Below are the density of states near the Fermi level and work function of 10 films with (110) faces that contain rhodium. We calculated them with PBEsol, using Quantum ESPRESSO.

```
crystal            crystal structure                     film  DOS within 0.2 eV of the Fermi level (states/eV per atom)  work function (eV)
Mg5Au2Rh3(110)                     –  11 Å, Au at the surface                                                       0.44                4.19
Ga2RhRu(110)                 Heusler                   10.6 Å                                                       0.48                4.84
Ti4Al6Rh5Ru5(110)                  –  10 Å, Ti at the surface                                                       0.65                4.83
TiAlCoRh(110)                   P4mm                    4.2 Å                                                       0.77                4.65
MgRh(110)                          –  11 Å, Rh at the surface                                                       0.82                4.37
Mg5Rh3Ir2(110)                     –  11 Å, Ir at the surface                                                       0.96                4.40
Al2RhRu(110)                  P4/mmm                    4.2 Å                                                       1.01                4.85
Nb2RhIr(110)                       –   8 Å, Ir at the surface                                                       1.15                4.61
Co4Rh(110)                      I4/m                    7.9 Å                                                       1.19                4.31
Co2Rh2Ru(110)                 I4/mmm                    3.7 Å                                                       1.48                5.01
```

Co2Rh2Ru(110) has the largest work function in the table, at 5.01 eV. Mg5Au2Rh3(110) has the smallest work function, at 4.19 eV. Do not look for a pattern between density of states near the Fermi level and work function here. The table shows none.